Crystals that contain yttrium and their bulk moduli

This table gives bulk moduli for 9 crystals that contain yttrium. The values are not measured. They were calculated with r2SCAN, using the unnamed plane-wave code. Only the mean atomic mass does not come from the calculations. It is computed from the formula.

| crystal | structure | mean atomic mass (u) | bulk modulus (GPa) |
|---|---|---|---|
| YAl3 | Pm-3m | 42 | 82 |
| YSi2 | P6/mmm | 48 | 89 |
| YCu | CsCl type | 76 | 75 |
| YGa2 | AlB2 type | 76 | 80 |
| YC2 | I4/mmm | 38 | 114 |
| YSi | Cmcm | 58 | 93 |
| YSi2 | AlB2 type | 48 | 89 |
| YTe | rock salt | 108 | 66 |
| YB6 | CaB6 type | 22 | 179 |

Of all crystals in the table, YB6 has the highest bulk modulus and YTe the lowest. When the crystals are compared by bulk modulus, those with a higher bulk modulus mostly have a lower mean atomic mass. YSi and YAl3 do not follow this tendency. YSi has the higher bulk modulus (93 GPa against 82 GPa), but its mean atomic mass is higher (58 u against 42 u).